Using MACE with MACE-MPA-0, the elastic constant C12, Poisson's ratio, elastic constant C44 and mean nearest-neighbour distance were calculated for 8 crystals that contain nitrogen, and the results are collected below.

| crystal | structure | C12 (GPa) | Poisson's ratio | C44 (GPa) | mean nearest-neighbour distance (Å) |
|---|---|---|---|---|---|
| Zr2CN4 | P-3m1 | 115.3 | 0.359 | 30.9 | 1.73 |
| Nb6CN2 | P-3m1 | 160.0 | 0.355 | 61.0 | 2.18 |
| ZrTi2N2O | I4mm | 194.6 | 0.347 | 69.0 | 2.12 |
| CrMoN2 | R-3m | 172.4 | 0.324 | 120.5 | 2.11 |
| VWN2 | P-6m2 | 274.6 | 0.301 | 132.7 | 2.11 |
| NbMo3N4 | P-6m2 | 255.5 | 0.288 | 177.4 | 2.17 |
| SrLi4N2 | I4_1/amd | 15.4 | 0.284 | 15.2 | 2.06 |
| Y2Si3N4O3 | P-42_1m | 121.5 | 0.266 | 76.0 | 1.81 |

The elastic constant C12 ranges from 15.4 GPa for SrLi4N2 to 274.6 GPa for VWN2. The table shows a tendency for elastic constant C44 and elastic constant C12 to increase together: where the elastic constant C44 is higher, the elastic constant C12 is mostly higher. The tendency does not hold for CrMoN2 compared with ZrTi2N2O. Although the elastic constant C44 of CrMoN2 is higher, 120.5 GPa as opposed to 69.0 GPa, its elastic constant C12 of 172.4 GPa is lower than the 194.6 GPa of ZrTi2N2O.